Band gap, lattice parameter a and effective hole mass of crystals of space group Pnma

We calculated the band gap, lattice parameter a and effective hole mass of 10 crystals of space group Pnma with r2SCAN+rVV10, using the unnamed code. The results are collected in the table. The column for mean atomic mass came from the formula alone, not from the calculations.

```
crystal  mean atomic mass (u)  band gap (eV)   a (Å)  hole mass (mₑ)
AsPO4                   28.32          5.430   8.303             3.5
CS2                     25.38          3.014   8.348             1.5
Se2C                    56.65          2.172   8.638             1.1
SnSeO4                  43.61          3.346   8.912             1.4
CO2                     14.67          7.279   8.955             3.5
SnTeO4                  51.72          1.992   9.011             1.8
Te2C                    89.07          0.772   9.093             0.6
Sc2Se3                  65.37          0.436  10.547             0.5
GeS                     52.34          1.270  10.611             1.0
SnS                     75.38          1.044  11.187             0.6
```

Crystals with a larger effective hole mass mostly had a larger band gap as well, though not in every case. The trend did not hold for SnTeO4 and SnSeO4: SnTeO4 had the larger effective hole mass (1.8 mₑ, against 1.4 mₑ for SnSeO4), but its band gap, 1.992 eV, was smaller than that of SnSeO4, 3.346 eV. We split the table into the 4 crystals that contain oxygen and the rest. Their mean effective hole masses were 2.5 mₑ and 0.9 mₑ.